### Band gap and volume per atom across a set of crystals that contain scandium

The table summarizes r2SCAN results from VASP 6.6.1 for the band gap and volume per atom of 9 crystals that contain scandium. The mean atomic mass is not a calculated result but follows directly from the chemical formula.

```
crystal,structure,band gap (eV),mean atomic mass (u),volume per atom (Å³)
ScTaSiGeO8,I-4m2,4.276,37.88,10.84
ScAgO2,R-3m,2.517,46.21,13.87
YScAl2N4,Cmmm,1.261,30.48,11.02
ScAlCO,R-3m,0.616,24.99,11.65
YScN2,R-3m,0.409,40.47,13.05
Y3Sc3FeSbP,Pm,0.000,67.80,22.78
MgSc,CsCl type,0.000,34.63,23.28
ScSb2S4I,P4/mmm,0.000,67.95,31.66
LaScGe,I4/mmm,0.000,85.50,25.91
```

In this set the band gap and the volume per atom pull in opposite directions: where the band gap is larger, the volume per atom is mostly smaller. ScAgO2 does not fit this tendency: its band gap is larger than that of ScAlCO (2.517 eV against 0.616 eV), yet its volume per atom is larger (13.87 Å³ against 11.65 Å³). On average, the band gap comes to 2.470 eV for the 3 crystals that contain oxygen and to 0.278 eV for the others.